Net spin moment per atom and density of states near the Fermi level of crystals of space group P-6m2

Let us work through a set of 14 crystals of space group P-6m2. Their net spin moment per atom and density of states near the Fermi level were calculated with the unnamed code at the r2SCAN level and are listed below. All crystal structures were first relaxed with PBE, and the calculations were then done on those structures. Unlike the other columns, the mean atomic mass was not calculated with the method above but worked out from the formula.

\begin{tabular}{lrrr}
\hline
crystal & net moment per atom (μB) & DOS within 0.2 eV of the Fermi level (states/eV per atom) & mean atomic mass (u) \\
\hline
Sc2Mn2N3Cl3 & 0.709 & 0.14 & 34.82 \\
Sc2Fe2N3Cl3 & 0.756 & 0.23 & 35.00 \\
Sc2Co2N3Cl3 & 0.483 & 0.57 & 35.61 \\
Y2Mn2N3Cl3 & 0.733 & 0.13 & 43.61 \\
Ca3TiAs2C & 0.177 & 0.51 & 47.14 \\
Mn2In2N3Cl3 & 0.703 & 0.13 & 48.79 \\
La2Mn2N3Cl3 & 0.759 & 0.16 & 53.61 \\
Cr3Fe3Ge2 & 0.857 & 0.64 & 58.60 \\
Co3Cu5 & 0.706 & 0.72 & 61.82 \\
Co3Ge2 & 0.618 & 0.88 & 64.41 \\
Co4GeSn & 0.749 & 1.52 & 71.18 \\
Mn3Fe3Sn2 & 2.097 & 0.82 & 71.22 \\
Mn6SnBi & 2.278 & 0.91 & 82.16 \\
Co4PtGe & 1.180 & 0.99 & 83.91 \\
\hline
\end{tabular}

As a rule, density of states near the Fermi level and mean atomic mass move together in this table. A higher density of states near the Fermi level tends to come with a higher mean atomic mass, though not in every case. A departure from this is found for Sc2Fe2N3Cl3 and Mn2In2N3Cl3. Although the density of states near the Fermi level of Sc2Fe2N3Cl3 is higher (0.23 states/eV per atom versus 0.13 states/eV per atom), its mean atomic mass is lower (35.00 u versus 48.79 u).

Here is one more exception to the tendency. Compare Sc2Co2N3Cl3 (density of states near the Fermi level: 0.57 states/eV per atom, mean atomic mass: 35.61 u) with La2Mn2N3Cl3 (density of states near the Fermi level: 0.16 states/eV per atom, mean atomic mass: 53.61 u). Of the two, Sc2Co2N3Cl3 has the higher density of states near the Fermi level, but its mean atomic mass is lower. The 6 crystals that contain chlorine have a mean density of states near the Fermi level of 0.23 states/eV per atom. For the others, the mean is 0.87 states/eV per atom. The series Sc2Mn2N3Cl3 0.14 states/eV per atom, Y2Mn2N3Cl3 0.13 states/eV per atom, La2Mn2N3Cl3 0.16 states/eV per atom changes only one element, moving down a group, but the density of states near the Fermi level neither rises nor falls throughout.